A table of crystals that contain rubidium with their minimum optical phonon frequency, mean nearest-neighbour distance, maximum zone-centre phonon frequency without LO shift and minimum direct gap

The table covers 8 crystals that contain rubidium. Its columns give the minimum optical phonon frequency, mean nearest-neighbour distance, maximum zone-centre phonon frequency without LO shift and minimum direct gap, computed with PBE+D3(BJ) in Quantum ESPRESSO 7.5.

<table>
<tr><th>crystal</th><th>min. optical phonon at Γ (cm⁻¹)</th><th>mean nearest-neighbour distance (Å)</th><th>max. phonon at Γ, no LO shift (cm⁻¹)</th><th>minimum direct gap (eV)</th></tr>
<tr><td>Rb2S (antifluorite)</td><td>84.33</td><td>3.3368</td><td>148</td><td>2.5</td></tr>
<tr><td>RbPbBr3 (cubic perovskite)</td><td>−27.45</td><td>3.1890</td><td>108</td><td>1.6</td></tr>
<tr><td>RbCaBr3 (cubic perovskite)</td><td>18.91</td><td>3.0552</td><td>214</td><td>4.5</td></tr>
<tr><td>RbCdBr3 (cubic perovskite)</td><td>29.79</td><td>2.9800</td><td>162</td><td>1.3</td></tr>
<tr><td>RbGeBr3 (cubic perovskite)</td><td>−63.99</td><td>2.9638</td><td>81</td><td>0.4</td></tr>
<tr><td>Rb5PH2 (P4/mmm)</td><td>36.36</td><td>2.9131</td><td>645</td><td>0.4</td></tr>
<tr><td>RbMg2AsSe (I-4m2)</td><td>34.43</td><td>2.6681</td><td>320</td><td>0.7</td></tr>
<tr><td>RbClO4 (F-43m)</td><td>−58.67</td><td>1.7615</td><td>1051</td><td>5.3</td></tr>
</table>

Rb2S has the largest mean nearest-neighbour distance in the table, at 3.3368 Å. RbClO4 has the smallest mean nearest-neighbour distance, at 1.7615 Å. Crystals with a larger mean nearest-neighbour distance tend to have a lower maximum zone-centre phonon frequency without LO shift. The rule is not strict. Rb2S is an exception. Its mean nearest-neighbour distance is larger than that of RbGeBr3 (3.3368 Å against 2.9638 Å). Yet its maximum zone-centre phonon frequency without LO shift is higher: 148 cm⁻¹ against 81 cm⁻¹. RbGeBr3 and Rb5PH2 have almost the same mean nearest-neighbour distance: 2.9638 Å and 2.9131 Å. Their maximum zone-centre phonon frequency without LO shift differs clearly, 81 cm⁻¹ against 645 cm⁻¹. Read the minus signs with care. A negative entry here is an imaginary frequency, and it tells us that the structure is unstable as it stands.